The following 9 crystals of space group C2/m are shown with formation energy, density and volume per atom. The calculations used PBEsol and were run in VASP 6.6.1. The mean atomic mass comes from the chemical formula, not from the calculations.

```
crystal	mean atomic mass (u)	formation energy (eV/atom)	density (g/cm³)	volume per atom (Å³)
Li2MgGeO4	21.9	-2.232	4.12	8.81
Sc2Si2O7	23.5	-3.274	3.39	11.50
Ca2ScRuO6	32.2	-2.578	4.53	11.82
TiZnO3	32.2	-2.392	4.64	11.54
Sc3Al2InN6	32.3	-1.341	5.07	10.59
Zr6C5	55.2	-0.915	6.56	13.97
CoNi4	58.7	-0.003	9.41	10.37
Sr2AgAuO4	68.0	-1.610	7.34	15.38
RuSnPb2O6	73.0	-1.233	9.40	12.90
```

The density is highest for CoNi4 (9.41 g/cm³) and lowest for Sc2Si2O7 (3.39 g/cm³). In general, the higher the mean atomic mass, the higher the density.

One exception is Sc2Si2O7 against Li2MgGeO4. Sc2Si2O7 has the higher mean atomic mass (23.5 u against 21.9 u), but its density is lower: 3.39 g/cm³ against 4.12 g/cm³. Sc2Si2O7 is less dense than Li2MgGeO4, although its atoms are heavier. The reason is the room they take. The volume per atom is 11.50 Å³ for Sc2Si2O7, against 8.81 Å³ for Li2MgGeO4. Density is mean atomic mass over volume per atom. Of these crystals, 3 contain scandium. Their mean density is 4.33 g/cm³, against 6.91 g/cm³ for the others. Calculations of this kind do not show whether all of these crystals can be made. Some exist only on paper.